For 6 films with (100) faces, electron affinity, ionisation energy and band gap were calculated with PBEsol+D3(BJ), using SIESTA. The results are tabulated below. These calculations start from structures relaxed with r2SCAN.

```
crystal,crystal structure,film,electron affinity (eV),ionisation energy (eV),band gap (eV)
MgGa2SiN4(100),I-42m,11.4 Å,5.566,5.77,0.2
AlIn2Sb3(100),I-4m2,6.8 Å,4.448,4.61,0.2
Ga2InSb3(100),I-4m2,8.9 Å,3.867,4.44,0.6
Al2CuAsSe2(100),I-4m2,3.9 Å,3.735,4.72,1.0
In5Sb2P3(100),Imm2,8.6 Å,3.710,4.85,1.1
Al2InSb3(100),Imm2,4.4 Å,3.497,4.95,1.5
```

Crystals with a larger band gap mostly have a smaller electron affinity.